Crystals of space group F-43m, band gap, mean nearest-neighbour distance and density

Here you find 12 crystals of space group F-43m, each with its band gap, mean nearest-neighbour distance and density. These numbers come from LAK calculations run in VASP 6.6.1.

```
crystal  band gap (eV)  mean nearest-neighbour distance (Å)  density (g/cm³)
HfSiO4            4.86                                 1.67              3.3
TiGeO4            4.83                                 1.77              2.2
GeSnO4            2.94                                 1.77              2.8
PbBIF4            2.93                                 1.95              5.7
Li2GaIr           0.00                                 2.60              8.5
Li2AlPd           0.00                                 2.65              4.3
Li2ZnGe           0.30                                 2.66              4.4
Fe2PtSn           0.00                                 2.73             11.3
Li2AlAg           0.00                                 2.75              3.9
NbRuMo2           0.00                                 2.77              9.7
Li2AuSb           0.00                                 2.88              7.5
Mg2CdPb           0.00                                 3.23              5.9
```

On the whole, a larger band gap tends to come with a smaller mean nearest-neighbour distance. An exception: Li2ZnGe has a band gap of 0.30 eV and Li2GaIr one of 0.00 eV, so the band gap of Li2ZnGe is larger. Even so, the mean nearest-neighbour distance of Li2ZnGe (2.66 Å) is larger than that of Li2GaIr (2.60 Å).